Calculated band gap and electron affinity of films with (010) faces that contain nitrogen

For 19 films with (010) faces that contain nitrogen, I ran r2SCAN calculations in GPAW and collected the band gap and electron affinity in the table below.

```
crystal          crystal structure    film  band gap (eV)  electron affinity (eV)
CsCN(010)                     Amm2  17.2 Å            4.8                    1.23
KCSN(010)                     Pbcm   9.9 Å            4.7                    1.49
MgSiN2(010)                 Pna2_1   6.5 Å            3.2                    2.35
Sc4AlN5(010)                  Immm   4.4 Å            1.2                    2.42
AlB2N3(010)                     Cc  12.1 Å            3.0                    2.45
YSc2AlInN5(010)               Imm2   9.2 Å            1.4                    2.57
Na3PN2O6(010)                 Imm2  15.7 Å            2.7                    2.82
Al2PN(010)                      Cm  15.6 Å            2.8                    2.94
Si2N2O(010)                 Cmc2_1  11.1 Å            3.7                    3.03
Al2AsN(010)                     Cm   3.6 Å            2.7                    3.05
In3AsPN(010)                    Cm   4.0 Å            1.9                    3.64
ScAl5N6(010)                  C2/m   8.8 Å            1.2                    3.68
GeSnN2(010)                   Ima2   3.8 Å            1.2                    3.95
InAlN2(010)                 Pna2_1  10.0 Å            1.6                    4.02
Si2GeN4(010)                P2_1/m   5.9 Å            2.0                    4.40
Ge2SiN4(010)                P2_1/m   6.0 Å            1.8                    4.62
Ge2SnN4(010)                P2_1/m   8.0 Å            0.5                    5.48
B4PN3(010)                      Cm   4.1 Å            0.5                    5.58
Si2SnN4(010)                P2_1/m   4.6 Å            0.3                    5.62
```

Of all entries, CsCN(010) has the largest band gap (4.8 eV), while the band gap of Si2SnN4(010) is smallest (0.3 eV). There is a tendency for the electron affinity to be smaller where the band gap is larger.

An exception to this is Al2AsN(010) compared with Sc4AlN5(010). Its band gap is larger (2.7 eV against 1.2 eV), and still its electron affinity (3.05 eV) is larger than that of Sc4AlN5(010) (2.42 eV). The trend also fails for Si2GeN4(010) and YSc2AlInN5(010). For Si2GeN4(010) the band gap is 2.0 eV, against 1.4 eV for YSc2AlInN5(010), so its band gap is larger. Its electron affinity, however, is larger: 4.40 eV compared with 2.57 eV. Averaged over the 3 entries that contain tin, the band gap is 0.7 eV. The remaining crystals average 2.5 eV.